# Calculated values of band gap, volume per atom and density across crystals of space group P2_1/m

For 8 crystals of space group P2_1/m, the band gap, volume per atom and density were calculated with PBE using the unnamed plane-wave code, and the results are collected in the table below.

<table>
<tr><th>crystal</th><th>band gap (eV)</th><th>volume per atom (Å³)</th><th>density (g/cm³)</th></tr>
<tr><td>HfO3</td><td>3.4</td><td>13.0</td><td>7.236</td></tr>
<tr><td>PtMoGe4</td><td>0.0</td><td>17.1</td><td>9.438</td></tr>
<tr><td>Si2Ge</td><td>0.0</td><td>17.5</td><td>4.070</td></tr>
<tr><td>GeSn2O3</td><td>0.9</td><td>18.4</td><td>5.394</td></tr>
<tr><td>SnPbO2</td><td>1.6</td><td>20.3</td><td>7.307</td></tr>
<tr><td>Mg</td><td>0.0</td><td>23.2</td><td>1.737</td></tr>
<tr><td>ZrPdTe3</td><td>0.0</td><td>26.5</td><td>7.273</td></tr>
<tr><td>RbBr</td><td>4.2</td><td>43.6</td><td>3.150</td></tr>
</table>

Although the density of HfO3 (7.236 g/cm³) is close to that of ZrPdTe3 (7.273 g/cm³), their band gap differs markedly: 3.4 eV against 0.0 eV. No clear trend links the density to the band gap across this set.